Below are 8 films that contain aluminium. For each one the minimum direct gap and surface energy were calculated with PBEsol, using VASP.

```
crystal            crystal structure    film  minimum direct gap (eV)  surface energy (J/m²)
AlGa2As3(11-20)                 P3m1   4.0 Å                     1.74                  0.597
Al2GaSbAs2(11-20)               P3m1   8.3 Å                     1.15                  0.626
Al2In2PN3(010)                    Cm   5.3 Å                     0.84                  1.200
Al3Ga2Sb5(100)                  Imm2   4.4 Å                     1.29                  0.519
Sc3AlInN5(010)                  Imm2   9.0 Å                     0.86                  1.104
GaAlP2(11-20)                    R3m  11.6 Å                     1.58                  0.937
YAl4N5(100)                     C2/m  13.0 Å                     0.66                  2.655
AlGa3As3P(010)                    Cm   7.9 Å                     1.47                  0.741
```

There is a trend. A larger minimum direct gap tends to go with a lower surface energy. The trend has exceptions. One is GaAlP2(11-20). Its minimum direct gap is 1.58 eV, above the 1.15 eV of Al2GaSbAs2(11-20). But its surface energy, 0.937 J/m², is higher than the 0.626 J/m² of Al2GaSbAs2(11-20). The surface energy ranges from 0.519 J/m² for Al3Ga2Sb5(100) to 2.655 J/m² for YAl4N5(100).